Degree of spin polarisation near the Fermi level and maximum atomic spin moment for a set of crystals of space group R3

Here are 6 crystals of space group R3 with their degree of spin polarisation near the Fermi level and maximum atomic spin moment, all calculated with PW91 in GPAW. The structures come from an earlier relaxation with PBE, not with the method used here.

| crystal | degree of spin polarisation (%) | max. spin moment of an atom (μB) |
|---|---|---|
| TiAl3O6 | 100.0 | 0.785 |
| TiGa3O6 | 93.5 | 0.670 |
| Fe2RuBiO6 | 89.3 | 3.576 |
| Li2NbOsO6 | 44.0 | 1.423 |
| Li2TaOsO6 | 33.5 | 1.700 |
| TiIn3O6 | 20.5 | 0.145 |

Sorting by degree of spin polarisation near the Fermi level does not bring the maximum atomic spin moment into any clear order in this set. Take TiAl3O6 100.0 %, TiGa3O6 93.5 %, TiIn3O6 20.5 %: one element moves down its group, and each step lowers the degree of spin polarisation near the Fermi level.